The lattice parameter c, formation energy and mean nearest-neighbour distance of crystals of the WC type that contain copper

The table below gives the lattice parameter c, formation energy and mean nearest-neighbour distance of 9 crystals of the WC type that contain copper, calculated with PET-OMat-S in UPET 0.3.1. Unlike the other values, the mean atomic mass is fixed by the formula and was not calculated.

| crystal | c (Å) | formation energy (eV/atom) | mean nearest-neighbour distance (Å) | mean atomic mass (u) |
|---|---|---|---|---|
| CuIr | 4.359 | 0.11 | 2.6707 | 127.9 |
| TaCu | 4.570 | 0.25 | 2.7988 | 122.2 |
| CuRh | 4.329 | 0.09 | 2.6523 | 83.2 |
| CuRu | 4.370 | 0.32 | 2.6277 | 82.3 |
| NbCu | 4.646 | 0.25 | 2.7818 | 78.2 |
| ZrCu | 4.466 | 0.14 | 2.8432 | 77.4 |
| CoCu | 4.231 | 0.15 | 2.4888 | 61.2 |
| NiCu | 4.146 | 0.03 | 2.4971 | 61.1 |
| TiCu | 4.524 | 0.09 | 2.7078 | 55.7 |

The mean nearest-neighbour distances and lattice parameters c broadly rise together: crystals with a larger mean nearest-neighbour distance mostly show a larger lattice parameter c. The tendency does not hold for ZrCu and NbCu. Here the crystal with the larger mean nearest-neighbour distance, ZrCu (2.8432 Å against 2.7818 Å), has the smaller lattice parameter c (4.466 Å against 4.646 Å). At 2.8432 Å, the mean nearest-neighbour distance of ZrCu is the largest in the table. The mean nearest-neighbour distance of CoCu, at 2.4888 Å, is the smallest.